# Sheets that contain gallium, with calculated density of states near the Fermi level, band gap and mean nearest-neighbour distance

The table below lists density of states near the Fermi level, band gap and mean nearest-neighbour distance for 10 sheets that contain gallium, calculated with PBEsol in GPAW.

\begin{tabular}{lrrr}
\hline
crystal & DOS within 0.2 eV of the Fermi level (states/eV per atom) & band gap (eV) & mean nearest-neighbour distance (Å) \\
\hline
Ga2PbTe4 & 0.245 & 0.000 & 2.86 \\
GaSbTe2Se & 0.348 & 0.000 & 2.79 \\
GaGeBiTe4 & 0.379 & 0.000 & 2.87 \\
Ga2GeSe4 & 0.187 & 0.000 & 2.55 \\
Ga2TeSeS & 0.247 & 0.000 & 2.54 \\
Ga2TeSe2 & 0.278 & 0.000 & 2.61 \\
NaGaTeSe & 1.089 & 0.000 & 2.73 \\
Ga3Au3Se4S2 & 0.455 & 0.000 & 2.39 \\
GaCuTeSe & 0.584 & 0.000 & 2.42 \\
ScGaGeTe4 & 0.371 & 0.000 & 2.77 \\
\hline
\end{tabular}

Among these crystals the mean nearest-neighbour distance is largest for GaGeBiTe4 (2.87 Å) and smallest for Ga3Au3Se4S2 (2.39 Å). The mean nearest-neighbour distance does not follow the density of states near the Fermi level in any evident way here.